**Values of gap between filled and empty levels and maximum atomic spin moment across point defects in crystals that contain oxygen**

The table below lists the gap between filled and empty levels and maximum atomic spin moment of 7 point defects in crystals that contain oxygen, all calculated with HSE06 in the unnamed code. Before these calculations, all structures had been relaxed with PBEsol.

\begin{tabular}{lrrrr}
\hline
crystal & crystal structure & defect & gap between filled and empty levels (eV) & max. spin moment of an atom (μB) \\
\hline
GdTaO4 & C2/c & 6.25\% F & 0.4 & 6.94 \\
GeTe2O6 & P2\_1/c & Cl-doped, cell of 36 atoms & 1.9 & 0.13 \\
HfSiO4 & P2\_1 & B-doped, cell of 24 atoms & 1.8 & 0.34 \\
Cd2H2BrClO2 & P3m1 & 11.1\% S & 0.0 & 0.48 \\
MgZn7O8 & Amm2 & 4.17\% N & 1.1 & 0.46 \\
LaAlO3 & R-3c & W-doped, cell of 40 atoms & 3.2 & 1.71 \\
HfTi3O8 & C222 & V-doped, cell of 36 atoms & 2.8 & 0.79 \\
\hline
\end{tabular}

Do not look for a trend between the gap between filled and empty levels and the maximum atomic spin moment here, because the table does not show one.